Calculated minimum direct gaps for crystals of two elements

Calculated with r2SCAN in VASP: minimum direct gaps for 7 crystals of two elements. Geometries come from an earlier relaxation with PBE. The mean atomic mass column comes from the formula, not from the calculations.

\begin{tabular}{lrr}
\hline
crystal & minimum direct gap (eV) & mean atomic mass (u) \\
\hline
Cs2Se5 (P2\_12\_12\_1) & 1.334 & 94.38 \\
CdO (P4\_2/mnm) & 0.152 & 64.20 \\
SiGe (Pm) & 0.638 & 50.36 \\
Si7Ge (P-4m2) & 0.894 & 33.65 \\
CaF2 (Pnma) & 8.238 & 26.02 \\
SiO2 (I4\_1/amd) & 7.352 & 20.03 \\
SiO2 (P3\_221) & 6.512 & 20.03 \\
\hline
\end{tabular}

Minimum direct gap tends to be smaller where mean atomic mass is higher. Cs2Se5 and SiGe go against this: Cs2Se5 has the higher mean atomic mass (94.38 u against 50.36 u) but the larger minimum direct gap (1.334 eV against 0.638 eV). The minimum direct gap of CaF2, 8.238 eV, is the largest in the table. That of CdO, 0.152 eV, is the smallest.